Calculated ionisation energy and electron affinity of films with (11-20) faces

Calculated values of the ionisation energy and electron affinity are presented for 17 films with (11-20) faces. The calculations were carried out with CP2K at the LDA level. All structures had been optimised with r2SCAN before the present calculations.

```
crystal	crystal structure	film	ionisation energy (eV)	electron affinity (eV)
RbSbF6(11-20)	R-3	11.6 Å	9.9	4.94
Al2O3(11-20)	R3m	6.0 Å	6.9	2.87
GaAlN2(11-20)	R3m	6.3 Å	6.0	3.96
Zn2CdSe3(11-20)	P3m1	4.1 Å	5.9	3.71
GaAlP2(11-20)	P3m1	7.7 Å	5.8	3.98
MgS2(11-20)	R-3m	3.9 Å	5.7	4.26
GaAgO2(11-20)	R-3m	4.5 Å	5.7	4.89
InBP2(11-20)	P3m1	3.6 Å	5.4	4.61
Al2In3As5(11-20)	R3m	4.2 Å	5.4	3.72
ZnCdHgTe3(11-20)	P3m1	9.0 Å	5.3	4.09
CdPbTeSe(11-20)	R3m	4.3 Å	5.3	3.72
Al3Ga2As5(11-20)	R3m	8.0 Å	5.3	4.17
Mg2PCl(11-20)	P-6m2	9.0 Å	5.2	3.81
ScAl2InN4(11-20)	P3m1	8.3 Å	5.0	3.58
Si3C(11-20)	P3m1	6.7 Å	4.8	4.61
ZnMoN2(11-20)	P6_3/mmc	4.3 Å	4.6	4.59
La2SO2(11-20)	P-3m1	6.0 Å	4.1	2.03
```

The largest electron affinity in the table belongs to RbSbF6(11-20) (4.94 eV), and the smallest to La2SO2(11-20) (2.03 eV). Comparison of the electron affinity with the ionisation energy reveals no consistent trend across these crystals. Averaged over the 3 crystals that contain oxygen, the electron affinity is 3.26 eV. For the other crystals the mean is 4.12 eV. The electron affinity of RbSbF6(11-20) (4.94 eV) is very close to that of GaAgO2(11-20) (4.89 eV), whereas their ionisation energies are distinctly different, at 9.9 eV and 5.7 eV respectively.